Below, the table shows the outward shift of the neighbours, defect formation energy and maximum shift of a host atom of 7 point defects in crystals that contain zinc, as we calculate them with PBEsol in Quantum ESPRESSO 7.5.

| crystal | crystal structure | defect | mean outward shift of neighbours (Å) | defect formation energy (eV) | max. shift of a host atom (Å) |
|---|---|---|---|---|---|
| ZnIn2Se4 | I-4 | Zn-on-In antisite (site 1 of 2), cell of 35 atoms | −0.142 | 0.87 | 0.15 |
| ZnCd5O6 | P-3m1 | Zn-on-Cd antisite (site 2 of 3), cell of 36 atoms | −0.136 | −0.35 | 0.14 |
| Zn11Co2 | I-43m | Co vacancy, cell of 25 atoms | −0.009 | 0.41 | 0.09 |
| ZrZnNi4 | F-43m | Zr-on-Zn antisite, cell of 24 atoms | 0.022 | −0.05 | 0.11 |
| ZnCdO2 | P3m1 | Cd vacancy (site 3 of 3), cell of 35 atoms | 0.087 | 4.90 | 0.18 |
| Zn2Co3O8 | P6_3mc | Zn-on-Co antisite, cell of 26 atoms | 0.129 | 1.53 | 0.20 |
| Zn3BeO4 | I-42m | O vacancy, cell of 31 atoms | 0.358 | 3.93 | 0.36 |

The maximum shift of a host atom ranges from 0.09 Å for the Co vacancy in Zn11Co2 up to 0.36 Å for the O vacancy in Zn3BeO4. Crystals with a larger maximum shift of a host atom tend to have a higher defect formation energy as well.

The trend breaks for the Zn-on-Cd antisite in ZnCd5O6 and the Co vacancy in Zn11Co2. Although the maximum shift of a host atom of the Zn-on-Cd antisite in ZnCd5O6 is larger (0.14 Å, compared with 0.09 Å for the Co vacancy in Zn11Co2), the defect formation energy of the Zn-on-Cd antisite in ZnCd5O6 is lower (−0.35 eV, compared with 0.41 eV). Taking the 4 crystals that contain oxygen as one group, we obtain a mean maximum shift of a host atom of 0.22 Å. The other crystals give 0.12 Å. These energies describe neutral defects, with atoms exchanged with the pure elements.